### Crystals that contain titanium: volume per atom, Fermi velocity and band gap

For 9 crystals that contain titanium, volume per atom, Fermi velocity and band gap were computed. The method was PBEsol, and the program was ABINIT. The table shows the results.

\begin{tabular}{lrrrr}
\hline
crystal & structure & volume per atom (Å³) & mean Fermi velocity (×10⁵ m/s) & band gap (eV) \\
\hline
TiCo3 & Cu3Au type & 11.2 & 2.296 & 0.000 \\
TiSi & Cmmm & 14.1 & 4.412 & 0.000 \\
TiPd3 & Cu3Au type & 14.5 & 2.521 & 0.000 \\
Ti2AlMo & Heusler & 15.5 & 3.173 & 0.000 \\
TiNbMo2 & C2/m & 15.9 & 4.556 & 0.000 \\
TiGa2Ag & P-6m2 & 16.0 & 3.724 & 0.000 \\
Ti2In & I4/mmm & 18.1 & 2.547 & 0.000 \\
TiSb & rock salt & 21.1 & 3.586 & 0.000 \\
TiSb & P6\_3/mmc & 26.0 & 2.192 & 0.000 \\
\hline
\end{tabular}

The volume per atom is largest for TiSb (P6_3/mmc) (26.0 Å³) and smallest for TiCo3 (11.2 Å³). The volume per atom varies without clear relation to the Fermi velocity.